### Distance to the site's neighbours and substitution energy of point defects in crystals that contain tin

All of the numbers in the following table come from calculations with PET-OMat-S+D3(BJ), run in UPET. They give the distance to the site's neighbours and substitution energy of 9 point defects in crystals that contain tin.

```
crystal    crystal structure                                                              defect  mean distance to neighbours (Å)  substitution energy (eV)
Sr2ZrSnO6               I4/m                                          Ba-doped, cell of 30 atoms                            2.813                       0.3
Zn4GeSnO8              F-43m                                          Cd-doped, cell of 28 atoms                            2.262                       1.0
PtSnS4                 P-3m1                                          Sb-doped, cell of 24 atoms                            2.640                       0.8
ZnSi2SnO7                 C2                                          Ge-doped, cell of 33 atoms                            1.768                       3.5
ZrSn2S6                    –                                   In-doped, sheet, cell of 27 atoms                            2.648                       0.5
ZrSnSe2S2               P3m1                                          Br-doped, cell of 24 atoms                            2.883                      -0.3
WSnSeS3                 P3m1  As-doped, −1% biaxial strain in the (0001) plane, cell of 24 atoms                            2.596                       1.2
TiSnSeS3                P3m1                                          Te-doped, cell of 24 atoms                            2.792                       0.5
TiSn2S6                P-3m1                                          Sb-doped, cell of 36 atoms                            2.580                       3.0
```

- Of all the crystals listed, Ge-doped ZnSi2SnO7 has the highest substitution energy (3.5 eV) and Br-doped ZrSnSe2S2 the lowest (-0.3 eV).
- There is a clear inverse trend between the distance to the site's neighbours and the substitution energy. On the whole, the crystals with a larger distance to the site's neighbours show a lower substitution energy.
- An exception can be found in As-doped WSnSeS3 and Cd-doped Zn4GeSnO8. With 2.596 Å, As-doped WSnSeS3 has a larger distance to the site's neighbours than Cd-doped Zn4GeSnO8 with 2.262 Å, yet its substitution energy (1.2 eV) is higher than the substitution energy of Cd-doped Zn4GeSnO8 (1.0 eV).
- Two crystals can be alike in one property and quite different in another. As-doped WSnSeS3 and Sb-doped TiSn2S6 have nearly the same distance to the site's neighbours, 2.596 Å and 2.580 Å, but their substitution energy differs clearly, at 1.2 eV and 3.0 eV.
- It can also help to split the table into groups. The 3 crystals that contain zirconium have a mean substitution energy of 0.2 eV, while the rest have a mean of 1.7 eV.

All defects here are neutral, and their energies refer to atoms exchanged with the pure elements.